# Crystals that contain hafnium: density of states near the Fermi level, formation energy and Fermi velocity

This table covers 14 crystals that contain hafnium and gives density of states near the Fermi level, formation energy and Fermi velocity for each. The values come from TPSS calculations run in VASP 6.6.1.

| crystal | structure | DOS within 0.2 eV of the Fermi level (states/eV per atom) | formation energy (eV/atom) | mean Fermi velocity (×10⁵ m/s) |
|---|---|---|---|---|
| CeHf | R-3m | 2.38 | 0.200 | 2.646 |
| HfTa | P4/mmm | 1.34 | 0.201 | 4.435 |
| HfVFe2 | Heusler | 0.86 | -0.155 | 2.805 |
| HfN | wurtzite | 0.69 | -1.298 | 4.120 |
| Hf2Cd | I4/mmm | 0.66 | -0.093 | 3.585 |
| HfAlC2 | P4/mmm | 0.59 | -0.207 | 4.380 |
| ZrHfB2 | P4/mmm | 0.57 | -0.429 | 6.543 |
| HfTaGe2 | P4/mmm | 0.49 | -0.255 | 5.138 |
| HfSi | Cmmm | 0.42 | -0.507 | 5.218 |
| HfTaB2 | P4/mmm | 0.32 | -0.567 | 7.709 |
| HfMoN | P3m1 | 0.32 | -0.813 | 5.682 |
| HfN | rock salt | 0.31 | -1.849 | 10.729 |
| HfTaC2 | P4/mmm | 0.27 | -0.938 | 8.068 |
| HfMoN2 | P-3m1 | 0.27 | -0.919 | 3.849 |

At the top for formation energy stands HfTa, with 0.201 eV/atom. At the bottom stands HfN (rock salt), with -1.849 eV/atom. Density of states near the Fermi level and formation energy go together, as a rule. A higher density of states near the Fermi level mostly comes with a higher formation energy. HfN (wurtzite) breaks the tendency. With 0.69 states/eV per atom, its density of states near the Fermi level is higher than the 0.42 states/eV per atom of HfSi. Its formation energy of -1.298 eV/atom is lower than the -0.507 eV/atom of HfSi. The mean formation energy is -1.220 eV/atom for the 4 crystals that contain nitrogen, and -0.275 eV/atom for the rest.